This table gives the substitution energy and distance to the site's neighbours of 12 point defects in crystals that contain tin. The values come from MACE-MPA-0 calculations run in MACE.

```
crystal     crystal structure                             defect  substitution energy (eV)  mean distance to neighbours (Å)
Si2SnO6                    C2         Al-doped, cell of 36 atoms                    -2.764                           1.7653
TaSn3Se8                    –  Sb-doped, sheet, cell of 24 atoms                     0.395                           2.8310
CuAuSnBi                 P3m1         In-doped, cell of 36 atoms                    -0.041                           2.8908
MgCu4Sn                 F-43m         Li-doped, cell of 24 atoms                    -0.065                           2.9591
Mg2SiSnN4                 I-4         Cu-doped, cell of 32 atoms                     3.344                           2.0826
Si3Ge3Sn2                  Cm         Sb-doped, cell of 32 atoms                     0.024                           2.6656
Sn3Te2Se                P-3m1         As-doped, cell of 24 atoms                     0.876                           2.9625
Si6SnC                    R3m         Al-doped, cell of 32 atoms                    -0.747                           2.5027
BaZnSnSb2              Cmc2_1          S-doped, cell of 30 atoms                    -0.901                           3.1932
Si3Ge5Sn2               I-4m2         Sb-doped, cell of 30 atoms                     0.159                           2.6771
Ga4SnSb2Te              I-42m         Bi-doped, cell of 32 atoms                     0.775                           2.7702
Ca2SnO4                  Pbam         Ga-doped, cell of 56 atoms                     0.797                           2.1124
```

The highest substitution energy in the table belongs to Cu-doped Mg2SiSnN4, at 3.344 eV. The lowest belongs to Al-doped Si2SnO6, at -2.764 eV. The substitution energy and the distance to the site's neighbours show no clear relation in this table.

All defects are neutral. Their energies refer to atoms exchanged with the pure elements.